The outward shift of the neighbours and density of states near the Fermi level of 8 point defects in crystals that contain tin were computed with PBE. CP2K was used for all runs, and the table shows the results.

\begin{tabular}{lrrrr}
\hline
crystal & crystal structure & defect & mean outward shift of neighbours (Å) & DOS within 0.4 eV of the Fermi level (states/eV per atom) \\
\hline
Si4GeSn3 & R3m & Sn-on-Si antisite (site 4 of 4), cell of 32 atoms & 0.14 & 0.060 \\
Ge7Sn & Amm2 & Sn-on-Ge antisite (site 5 of 5), cell of 32 atoms & 0.12 & 0.074 \\
SiGe2Sn & R3m & Sn-on-Si antisite (site 2 of 2), cell of 32 atoms & 0.15 & 0.079 \\
Si3Ge2SnC2 & P3m1 & Si-on-Ge antisite (3-fold site), cell of 32 atoms & -0.03 & 0.088 \\
Mg2Sn & antifluorite & Sn-on-Mg antisite, cell of 24 atoms & 0.06 & 0.180 \\
Si3Ge5Sn2 & R3m & Si vacancy (site 1 of 3), cell of 29 atoms & -0.53 & 0.217 \\
CdSnTe2 & Cmmm & Sn-on-Te antisite (site 4 of 4), cell of 24 atoms & -0.07 & 0.305 \\
Sn4As3 & R-3m & As vacancy (site 1 of 2), cell of 27 atoms & -0.10 & 0.354 \\
\hline
\end{tabular}

In general, a higher density of states near the Fermi level goes with a smaller outward shift of the neighbours. The Sn-on-Si antisite in SiGe2Sn and the Sn-on-Si antisite in Si4GeSn3 go against this. The Sn-on-Si antisite in SiGe2Sn has a higher density of states near the Fermi level (0.079 states/eV per atom against 0.060 states/eV per atom), yet its outward shift of the neighbours is larger (0.15 Å against 0.14 Å).